Below are 8 films that contain carbon. For each, the band gap, electron affinity and ionisation energy are given. The values come from SCAN calculations in VASP. A relaxation with r2SCAN preceded these calculations.

```
crystal         crystal structure              film  band gap (eV)  electron affinity (eV)  ionisation energy (eV)
CaC2(001)                  I4/mmm            15.8 Å          1.896                   4.495                    6.39
MgC2(001)                  I4/mmm            11.2 Å          2.679                   4.404                    7.08
CO2(100)                 P4_12_12             8.1 Å          5.347                   3.404                    8.75
Na2PtC2(11-20)              P-3m1             9.1 Å          0.258                   3.285                    3.54
Mg2C(110)            antifluorite            15.3 Å          0.854                   3.253                    4.11
CaCd2C3N6(010)               C2/m            10.7 Å          2.844                   2.669                    5.51
GeSiC2(100)                 P-4m2  11.0 Å, H-capped          2.185                   2.649                    4.83
SiC(10-10)                 P6_3mc  10.7 Å, H-capped          2.945                   2.228                    5.17
```

The largest band gap belongs to CO2(100), at 5.347 eV. The smallest band gap belongs to Na2PtC2(11-20), at 0.258 eV. As a rule, the band gap is larger where the ionisation energy is higher. The rule is not strict. Not every pair fits. For CaC2(001) the ionisation energy is 6.39 eV and the band gap is 1.896 eV. For SiC(10-10) they are 5.17 eV and 2.945 eV. The band gap of CaC2(001) is smaller, although its ionisation energy is higher.